For 6 crystals that contain iron, the maximum atomic spin moments were calculated with r2SCAN+rVV10 using the unnamed plane-wave code, and the results are collected in the table below. Structural relaxation had been carried out beforehand with PBE+D3(BJ), and the resulting structures were used without further change. The column for the mean atomic mass is derived from the formula of each crystal rather than from the calculations. The present calculations say nothing about whether each crystal can be synthesised, and certain of them exist only on paper.

```
crystal,structure,max. spin moment of an atom (μB),mean atomic mass (u)
FeCoO4,P2/m,2.215,30
Sr2MgFe2Sb2O8,I4/mmm,2.800,46
Sr2CaFe2Sb2O8,I4/mmm,2.772,47
Sr2ZnFe2Sb2O8,I4/mmm,2.860,48
Sr2CdFe2Sb2O8,I4/mmm,2.966,51
VFeSe2S2,P-6m2,1.945,55
```

The maximum atomic spin moment ranges from 1.945 μB for VFeSe2S2 to 2.966 μB for Sr2CdFe2Sb2O8. For the crystals considered here, the maximum atomic spin moment and the mean atomic mass vary largely independently of each other.